For 7 crystals of space group P3m1 we compute the lattice parameter a, formation energy and density of states near the Fermi level with revPBE+D3(BJ), using CP2K, and collect the results in the table below.

```
crystal      a (Å)  formation energy (eV/atom)  DOS within 0.2 eV of the Fermi level (states/eV per atom)
Si3Ge2PbC2  3.6284                      0.5662                                                        0.1
Si3Ge2SnC2  3.5824                      0.4299                                                        0.1
In3SbPN     4.0521                      0.1760                                                        0.2
AuBiSe2     4.2375                      0.1098                                                        0.3
AuBiS2      4.1449                      0.0102                                                        0.3
Al3SbPN     3.6471                     -0.2466                                                        0.3
Al2InAsN2   3.0440                     -0.7231                                                        0.2
```

On the whole, the density of states near the Fermi level grows with the lattice parameter a, although the trend admits exceptions. Compare Si3Ge2PbC2 with Al2InAsN2. The lattice parameter a of Si3Ge2PbC2 is larger (3.6284 Å against 3.0440 Å), while its density of states near the Fermi level is lower (0.1 states/eV per atom against 0.2 states/eV per atom). AuBiSe2 shows the largest lattice parameter a in the table (4.2375 Å), while Al2InAsN2 shows the smallest (3.0440 Å). These calculations leave open whether each of the crystals can actually be made, and some are known only on paper.